This table reports calculated mean nearest-neighbour distance, elastic constant C44 and shear modulus for 17 crystals that contain nitrogen. The calculations used AM05 in SIESTA.

| crystal | mean nearest-neighbour distance (Å) | C44 (GPa) | shear modulus (GPa) |
|---|---|---|---|
| TaN (WC type) | 2.215 | 256 | 258 |
| MoN2 (P6_3/mmc) | 1.620 | 220 | 218 |
| ScAlN2 (P4/mmm) | 2.149 | 205 | 180 |
| TiN (rock salt) | 2.107 | 173 | 203 |
| ScN (rock salt) | 2.237 | 170 | 166 |
| WN (WC type) | 2.185 | 133 | 187 |
| VN (rock salt) | 2.042 | 129 | 172 |
| InN (rock salt) | 2.340 | 118 | 102 |
| YAlN2 (R-3m) | 2.206 | 112 | 108 |
| ScGaN2 (R-3m) | 2.171 | 90 | 113 |
| NbN (rock salt) | 2.193 | 82 | 138 |
| Y3InN (Pm-3m) | 2.585 | 66 | 69 |
| InN (wurtzite) | 2.172 | 43 | 49 |
| MgSnN2 (R3m) | 2.065 | 42 | 51 |
| MgZr2N3Cl (P4/mmm) | 2.225 | 25 | 73 |
| SrMg2N2 (P4mm) | 2.167 | 9 | 32 |
| KMgScN2 (P-4m2) | 2.303 | 4 | 23 |

For the majority of entries, a higher shear modulus is accompanied by a higher elastic constant C44. NbN and InN (rock salt) run counter to this trend. The shear modulus is 138 GPa for NbN and 102 GPa for InN (rock salt), whereas the elastic constant C44 is 82 GPa and 118 GPa, so that the elastic constant C44 of NbN is lower despite its higher shear modulus. Another exception is found in MgZr2N3Cl relative to InN (wurtzite): the shear modulus is higher for MgZr2N3Cl (73 GPa versus 49 GPa), whereas the elastic constant C44 is lower for MgZr2N3Cl (25 GPa versus 43 GPa). The lowest elastic constant C44 in the table is that of KMgScN2 (4 GPa), and the highest elastic constant C44 is that of TaN (256 GPa).